Computed mean nearest-neighbour distance and density of crystals of space group Pmn2_1 that contain carbon

Calculations with PET-OMat-S, performed in UPET, yield the mean nearest-neighbour distance and density of the 12 crystals of space group Pmn2_1 that contain carbon listed below. The mean atomic mass is determined by the formula alone and requires no calculation.

| crystal | mean nearest-neighbour distance (Å) | density (g/cm³) | mean atomic mass (u) |
|---|---|---|---|
| Hf2SiC | 2.364 | 10.18 | 99.27 |
| GeSn2C | 2.329 | 6.00 | 80.52 |
| ZrHfC | 2.293 | 9.28 | 93.91 |
| SiSn2C | 2.274 | 5.95 | 69.38 |
| TaNbCN | 2.234 | 11.00 | 74.97 |
| SnGeSiC | 2.173 | 5.47 | 57.86 |
| Co2TeC | 2.061 | 7.92 | 64.37 |
| Co2CS | 1.961 | 6.05 | 40.48 |
| Si3C | 1.933 | 2.69 | 24.07 |
| SiP2C | 1.905 | 2.80 | 25.51 |
| Os2B3C | 1.872 | 12.84 | 70.82 |
| SiCN2 | 1.549 | 3.09 | 17.03 |

The mean nearest-neighbour distance ranges from 1.549 Å for SiCN2 to 2.364 Å for Hf2SiC. The mean nearest-neighbour distance and the mean atomic mass tend to rise together across the table. The tendency does not hold for SnGeSiC and Os2B3C. With a mean nearest-neighbour distance of 2.173 Å, SnGeSiC exceeds Os2B3C (1.872 Å), but the mean atomic mass of SnGeSiC, 57.86 u, is lower than that of Os2B3C, 70.82 u.